For 15 crystals of space group P-43m that contain tellurium, the table gives the lattice parameter a and Grüneisen parameter, all calculated in VASP at the PBEsol level.

| crystal | a (Å) | Grüneisen parameter at 300 K |
|---|---|---|
| Cu3SbTe4 | 5.76 | 1.708 |
| Zn4TeO3 | 4.94 | 1.065 |
| Be4Te3S | 5.42 | 0.892 |
| Zn4Te3Se | 5.96 | 0.874 |
| Be4Te3Se | 5.50 | 0.873 |
| Be4TeSe3 | 5.26 | 0.867 |
| Zn4TeS3 | 5.54 | 0.853 |
| Zn4TeSe3 | 5.75 | 0.838 |
| NbCu3Te4 | 5.86 | 0.833 |
| Zn3HgTe4 | 6.18 | 0.826 |
| Zn3CdTe4 | 6.18 | 0.789 |
| BeHg3Te4 | 6.28 | 0.780 |
| BeCd3Te4 | 6.27 | 0.704 |
| ZnCd3Te4 | 6.39 | 0.631 |
| Mg4Te3Se | 6.31 | 0.412 |

In most cases, the crystals with a larger lattice parameter a show a smaller Grüneisen parameter. Cu3SbTe4 and Be4TeSe3 go against the trend. With 5.76 Å against 5.26 Å, Cu3SbTe4 has the larger lattice parameter a, yet its Grüneisen parameter of 1.708 is larger than the 0.867 of Be4TeSe3. The lattice parameter a hardly tells Cu3SbTe4 and Zn4TeSe3 apart (5.76 Å against 5.75 Å). The Grüneisen parameter does, with 1.708 against 0.838.